Defect formation energy, outward shift of the neighbours and maximum shift of a host atom of gallium vacancies in crystals that contain nitrogen

This table contains calculated values of defect formation energy, outward shift of the neighbours and maximum shift of a host atom for 8 gallium vacancies in crystals that contain nitrogen. The calculations used MACE-MPA-0 and were carried out in MACE.

```
crystal,crystal structure,defect,defect formation energy (eV),mean outward shift of neighbours (Å),max. shift of a host atom (Å)
AlGaInN3,Pmm2,"Ga vacancy, cell of 23 atoms",7.3,0.19,0.2
Al2GaInN4,Cm,"Ga vacancy (site 2 of 2), cell of 31 atoms",6.9,0.27,0.4
Ga5InN6,Cm,"Ga vacancy (site 2 of 5), cell of 23 atoms",6.8,0.12,0.2
Ga4InN5,R3m,"Ga vacancy (site 4 of 4), cell of 29 atoms",6.6,0.28,0.3
Ga2InN3,P3m1,"Ga vacancy (site 4 of 4), cell of 35 atoms",6.0,0.37,0.4
GaAlN2,R-3m,"Ga vacancy, cell of 27 atoms",2.1,0.15,0.2
Ga2PN,P3m1,"Ga vacancy (next to 1 N), cell of 35 atoms",2.0,0.22,0.4
Ga4In2As3N3,P3m1,"Ga vacancy (site 4 of 4), cell of 35 atoms",1.9,0.67,0.7
```

The data show a tendency for a larger maximum shift of a host atom to go with a larger outward shift of the neighbours. The Ga vacancy in Ga2PN and the Ga vacancy in Ga4InN5 deviate from this tendency. The Ga vacancy in Ga2PN has the larger maximum shift of a host atom of the two (0.4 Å against 0.3 Å), yet its outward shift of the neighbours is smaller than that of the Ga vacancy in Ga4InN5 (0.22 Å against 0.28 Å). The largest outward shift of the neighbours in the table belongs to the Ga vacancy in Ga4In2As3N3 (0.67 Å), the smallest to the Ga vacancy in Ga5InN6 (0.12 Å).

Conditions: neutral defects. Reference for exchanged atoms: the pure elements.